The 16 crystals of space group C222_1 below are listed with their bulk modulus, shear modulus and volume per atom, computed by PET-OMat-S in UPET.

```
crystal     bulk modulus (GPa)  shear modulus (GPa)  volume per atom (Å³)
AlIn2B2Sb5               54.86                27.43                 27.20
TiAl2Co2W               171.52                99.30                 13.34
SnPb3C2                  53.58                23.55                 25.28
Ba2SiGe3                 38.86                19.49                 28.19
NaLiIn2Se4               24.79                 7.69                 30.78
Ga2AgAsSeS               54.87                24.19                 23.98
SnSiO4                   12.79                17.47                 17.36
Al3As2P                  71.77                41.60                 22.60
ZnCdHgSe3                46.80                18.23                 27.97
Fe3CoB4                 255.46               133.53                  7.94
Si3GeC2                 145.30               109.43                 13.51
RbLaSi4                  55.15                23.91                 23.88
NaLiGa2Se4               27.44                10.53                 26.99
Al3SbAsP                 64.19                35.72                 24.63
In3AsP2                  54.00                29.26                 27.47
TiVW2N2                 212.31                76.93                 11.89
```

- The table shows a broad inverse relation between volume per atom and bulk modulus: a larger volume per atom usually accompanies a lower bulk modulus.
- Counter to this, AlIn2B2Sb5 combines a larger volume per atom than SnSiO4 (27.20 Å³ against 17.36 Å³) with a higher bulk modulus (54.86 GPa against 12.79 GPa).
- Crystals that contain indium (3 in the table) average 28.48 Å³ in volume per atom, against 20.58 Å³ for the others.